### Calculated density, Young's modulus and Debye temperature of crystals that contain chromium

For 9 crystals that contain chromium, the table lists density, Young's modulus and Debye temperature. These are calculated values, obtained with PET-OMat-S in UPET 0.3.1. Just to be clear, the mean atomic masses are not computed results but are simply derived from the formulae.

\begin{tabular}{lrrrrr}
\hline
crystal & structure & mean atomic mass (u) & density (g/cm³) & Young's modulus (GPa) & elastic Debye temperature (K) \\
\hline
CrW3 & Fm-3m & 150.88 & 16.575 & 322 & 367.71 \\
Cr7W & P2/m & 68.48 & 9.266 & 301 & 514.22 \\
Nb5Cr4W & P4/mmm & 85.64 & 9.224 & 117 & 288.14 \\
Nb4CrCN4 & R3m & 49.17 & 7.622 & 305 & 593.83 \\
CrWSi4 & Cmmm & 58.03 & 7.457 & 386 & 652.41 \\
CrMoTe2C2 & P2/m & 71.19 & 7.084 & 150 & 371.58 \\
Sr2TiCrO6 & P4/mmm & 37.11 & 5.148 & 232 & 612.49 \\
CrWO6 & P2\_1 & 41.48 & 5.121 & 127 & 440.18 \\
Ti2CrSiC4 & P3m1 & 27.98 & 3.896 & 174 & 598.07 \\
\hline
\end{tabular}

The table suggests that the mean atomic mass tends to be lower in crystals whose Debye temperature is higher, at least as a rule. CrWSi4 has a higher Debye temperature than CrWO6 (652.41 K against 440.18 K), but its mean atomic mass, 58.03 u, is higher than that of CrWO6, 41.48 u.

The Debye temperature hardly differs between CrW3 (367.71 K) and CrMoTe2C2 (371.58 K), whereas the mean atomic mass does: 150.88 u for CrW3, 71.19 u for CrMoTe2C2. The Debye temperature is highest for CrWSi4, at 652.41 K, and lowest for Nb5Cr4W, at 288.14 K.

The calculations don't establish that all of these crystals can be made. Some are purely hypothetical.